**Calculated densities of states near the Fermi level for crystals that contain copper**

We calculate the densities of states near the Fermi level of 10 crystals that contain copper with r2SCAN, running VASP 6.6.1, and collect the results in this table. A prior relaxation with PBE provides the crystal structures for these calculations. The mean atomic mass does not come from the calculations. It follows directly from the formula.

| crystal | structure | mean atomic mass (u) | DOS within 0.2 eV of the Fermi level (states/eV per atom) |
|---|---|---|---|
| NiCuIr | P3m1 | 105 | 0.8 |
| TaCu2 | cubic Laves | 103 | 1.8 |
| NiCu2Ir | Pmm2 | 95 | 1.1 |
| CuRh3 | Pmmm | 93 | 1.3 |
| Cu2MoSnSe6 | R3 | 82 | 0.4 |
| NiCu2Sn | Cmcm | 76 | 0.4 |
| Ta2Al5Cu | P4/mmm | 70 | 0.5 |
| CrCuWS4 | P2/m | 61 | 0.3 |
| AlCu3 | P4/mmm | 54 | 0.3 |
| Be2Cu | cubic Laves | 27 | 0.1 |

Crystals with a higher density of states near the Fermi level mostly have a higher mean atomic mass as well. CuRh3 breaks the pattern relative to NiCuIr. Its density of states near the Fermi level is higher (1.3 states/eV per atom against 0.8 states/eV per atom), while its mean atomic mass is lower (93 u against 105 u). TaCu2 has the highest density of states near the Fermi level in the table, at 1.8 states/eV per atom, and Be2Cu has the lowest, at 0.1 states/eV per atom.